Results for films with (100) faces: surface energy and mean nearest-neighbour distance

Below are 12 films with (100) faces with their surface energy and mean nearest-neighbour distance, as calculated in UPET with PET-MAD-S 1.6.

```
crystal        crystal structure    film  surface energy (J/m²)  mean nearest-neighbour distance (Å)
YGe(100)                    Cmcm   8.6 Å                   1.62                                 2.79
AlGaO3(100)                 C2/m   5.8 Å                   0.77                                 1.83
Ga5Sb4As(100)              I-4m2   6.5 Å                   0.60                                 2.58
Sn2SeS(100)               Pmn2_1   4.1 Å                   0.29                                 2.63
ZrHfSi4(100)                Pmma   5.5 Å                   1.81                                 2.51
ZrSi(100)                   Pnma  13.9 Å                   2.56                                 2.57
Pd4S(100)                P-42_1c   5.1 Å                   1.05                                 2.28
Ag3Sn(100)                  Pmmn   7.3 Å                   0.72                                 2.92
NaZn2Ga2(100)             I4/mmm   5.9 Å                   0.74                                 2.61
TiAl2(100)                  Cmmm   7.8 Å                   1.89                                 2.73
Al2GaAs3(100)              I-4m2  10.0 Å                   0.80                                 2.44
SrBrF(100)                P4/nmm   4.2 Å                   0.29                                 2.65
```

Compare Ga5Sb4As(100) and ZrSi(100). Their mean nearest-neighbour distances are close, 2.58 Å and 2.57 Å, while their surface energies are clearly apart, 0.60 J/m² and 2.56 J/m². The mean nearest-neighbour distance and the surface energy show no obvious trend against each other in this set.